# Computed volume per atom and band gap for crystals of 5 elements

The table lists volume per atom and band gap for 17 crystals of 5 elements, all computed with PBEsol in Quantum ESPRESSO 7.5.

\begin{tabular}{lrrr}
\hline
crystal & structure & volume per atom (Å³) & band gap (eV) \\
\hline
BaSrZrHfO6 & F-43m & 14.24 & 3.450 \\
ZrHfTiPb3O9 & Pm & 13.63 & 2.587 \\
KLiTaNbO6 & F-43m & 12.34 & 1.896 \\
Al3Ga3As2PN3 & P31m & 16.11 & 0.000 \\
KSrNbPO6 & F-43m & 10.73 & 0.000 \\
Ni2PdPtRu2Si3 & Amm2 & 12.65 & 0.000 \\
Mg2HgTeSeS & Pm & 27.85 & 0.466 \\
CsBe2BO3F2 & R32 & 13.55 & 6.081 \\
Sc2GaInCd2C4 & I-42m & 15.89 & 0.413 \\
BaSrHfSnO6 & F-43m & 13.89 & 4.044 \\
AlGa2InAs3P & Pm & 23.31 & 0.672 \\
MgCu2GeSe2S2 & C2 & 20.48 & 0.429 \\
BaCaZrHfO6 & F-43m & 14.10 & 3.427 \\
ScTaNbAlO8 & P2 & 10.74 & 3.324 \\
HfTiTa4Nb2C8 & P-1 & 10.98 & 0.000 \\
MgZnCd2As2I2 & Pm & 31.31 & 0.000 \\
TaNbW2Si6Ge2 & Pc & 14.23 & 0.000 \\
\hline
\end{tabular}

The volume per atom ranges from 10.73 Å³ for KSrNbPO6 to 31.31 Å³ for MgZnCd2As2I2. The band gap says little about the volume per atom here. For the 3 entries that contain magnesium, the volume per atom averages 26.55 Å³. The remaining ones average 14.03 Å³.